The following table gives calculated values for 14 phosphorus-doped crystals. The distance to the site's neighbours, change in volume per atom and substitution energy were computed with PET-OMAD-S, and all runs were performed with UPET.

| crystal | crystal structure | defect | mean distance to neighbours (Å) | change in volume (%) | substitution energy (eV) |
|---|---|---|---|---|---|
| Si4GeC3 | Amm2 | P-doped, cell of 32 atoms | 2.171 | −1.08 | −1.537 |
| TaSiC2 | P6_3mc | P-doped, cell of 48 atoms | 2.414 | 0.75 | 0.650 |
| GeSn | wurtzite | P-doped, cell of 36 atoms | 2.619 | −0.22 | −0.018 |
| SiC | zinc blende | P-doped, cell of 32 atoms | 1.820 | −0.66 | 0.599 |
| TiS | WC type | P-doped, cell of 54 atoms | 2.448 | 0.17 | 0.772 |
| SiGe4 | R-3m | P-doped, cell of 70 atoms | 2.424 | 0.04 | 0.333 |
| Si4Ge | Cm | P-doped, cell of 30 atoms | 2.353 | −0.43 | 0.197 |
| Si5Ge3 | Cm | P-doped, cell of 32 atoms | 2.336 | −0.39 | 0.051 |
| PbS2 | I4/mcm | P-doped, cell of 24 atoms | 2.116 | 0.04 | 0.703 |
| SiGe9 | I-4 | P-doped, cell of 40 atoms | 2.409 | 0.06 | 0.254 |
| AlSb | zinc blende | P-doped, cell of 32 atoms | 2.427 | −2.35 | −0.606 |
| RuSi | P2_13 | P-doped, cell of 32 atoms | 2.711 | 0.26 | 0.256 |
| ZnS | zinc blende | P-doped, cell of 32 atoms | 2.275 | 0.39 | 2.089 |
| Si2GeSn | P-4m2 | P-doped, cell of 32 atoms | 2.363 | −0.69 | 0.291 |

Among all entries, the substitution energy is highest for P-doped ZnS, with 2.089 eV, and lowest for P-doped Si4GeC3, with −1.537 eV. Where the substitution energy is higher, the change in volume per atom is usually larger too. One departure from the trend concerns P-doped SiC and P-doped SiGe9. With a substitution energy of 0.599 eV, P-doped SiC lies above P-doped SiGe9 at 0.254 eV, but its change in volume per atom, −0.66 %, is smaller than that of P-doped SiGe9, 0.06 %. The energies listed are for neutral defects, the atoms being exchanged with the pure elements.